## Computed electron affinity, ionisation energy and band gap, films that contain vanadium

For 10 films that contain vanadium I calculated the electron affinity, ionisation energy and band gap with HSE06, using VASP 6.6.1. The results are in the table. I did not relax the structures with the method used for these numbers. They were relaxed with PBEsol first.

| crystal | crystal structure | film | electron affinity (eV) | ionisation energy (eV) | band gap (eV) |
|---|---|---|---|---|---|
| YVO4(100) | I4_1/amd | 10.7 Å | 4.05 | 8.353 | 4.3 |
| LuVO4(110) | I4_1/amd | 9.9 Å | 4.55 | 8.767 | 4.2 |
| BiVO4(110) | I4_1/amd | 10.3 Å | 4.77 | 8.518 | 3.7 |
| TaVO5(010) | P2_1/m | 7.4 Å | 4.59 | 7.680 | 3.1 |
| V2O5(010) | Pmmn | 17.3 Å | 5.24 | 7.642 | 2.4 |
| V2SO4(010) | – | 12 Å, S at the surface | 5.29 | 7.346 | 2.1 |
| VBS4(100) | I-4 | 5.0 Å | 4.79 | 6.417 | 1.6 |
| V2SeO4(010) | – | 12 Å, Se at the surface | 5.13 | 6.693 | 1.6 |
| VGaS4(110) | Cmcm | 16.9 Å | 3.43 | 4.938 | 1.5 |
| VGaC2(11-20) | P6_3mc | 8.3 Å | 3.80 | 4.877 | 1.1 |

As a rule in this table, a higher ionisation energy goes together with a larger band gap. One pair that does not fit is LuVO4(110) (ionisation energy 8.767 eV, band gap 4.2 eV) and YVO4(100) (ionisation energy 8.353 eV, band gap 4.3 eV). The ionisation energy of LuVO4(110) is higher, and still its band gap is smaller. I get the largest band gap for YVO4(100), at 4.3 eV, and the smallest band gap for VGaC2(11-20), at 1.1 eV. Averaged over the 7 crystals that contain oxygen, the band gap is 3.1 eV. For the rest it is 1.4 eV.